## Calculated surface energy, electron affinity, mean nearest-neighbour distance and ionisation energy of films with (001) faces

In the table below, 13 films with (001) faces are listed together with their surface energy, electron affinity, mean nearest-neighbour distance and ionisation energy, which were calculated with PBEsol using the unnamed code.

| crystal | crystal structure | film | surface energy (J/m²) | electron affinity (eV) | mean nearest-neighbour distance (Å) | ionisation energy (eV) |
|---|---|---|---|---|---|---|
| PbTe(001) | rock salt | 16.1 Å | 0.243 | 3.8 | 3.11 | 4.588 |
| Sr3SiO(001) | Pnma | 10.6 Å | 0.634 | 1.7 | 2.61 | 1.884 |
| BaO(001) | rock salt | 11.0 Å | 0.331 | 0.9 | 2.53 | 3.122 |
| FeSbTe(001) | P2_1/c | 17.6 Å | 0.928 | 4.5 | 2.47 | 4.666 |
| ZrO2(001) | Pnma | 4.8 Å | 0.839 | 2.6 | 1.99 | 5.952 |
| HfO2(001) | rutile | 8.0 Å | 2.120 | 2.0 | 1.99 | 5.242 |
| TaInO4(001) | P2/c | 10.3 Å | 1.412 | 4.0 | 1.94 | 6.766 |
| HfTiO4(001) | P2/c | 7.6 Å | 1.180 | 3.7 | 1.93 | 6.105 |
| ZnGeO3(001) | Pnma | 7.5 Å | 1.265 | 5.7 | 1.90 | 7.084 |
| RuWO4(001) | P-42_1m | 17.0 Å | 1.919 | 5.2 | 1.90 | 5.318 |
| BeInN(001) | Cmce | 7.5 Å | 1.611 | 4.3 | 1.83 | 4.450 |
| Ge2SnO6(001) | C2/c | 7.9 Å | 1.366 | 6.2 | 1.81 | 7.202 |
| LiAlO2(001) | P4_12_12 | 4.7 Å | 1.686 | 2.6 | 1.73 | 6.113 |

For most entries, a higher surface energy is accompanied by a smaller mean nearest-neighbour distance. This does not hold for HfO2(001) and Ge2SnO6(001). The surface energy of HfO2(001) is higher (2.120 J/m² against 1.366 J/m²), but its mean nearest-neighbour distance is larger (1.99 Å against 1.81 Å). The highest surface energy in the table is found for HfO2(001) (2.120 J/m²), the lowest for PbTe(001) (0.243 J/m²).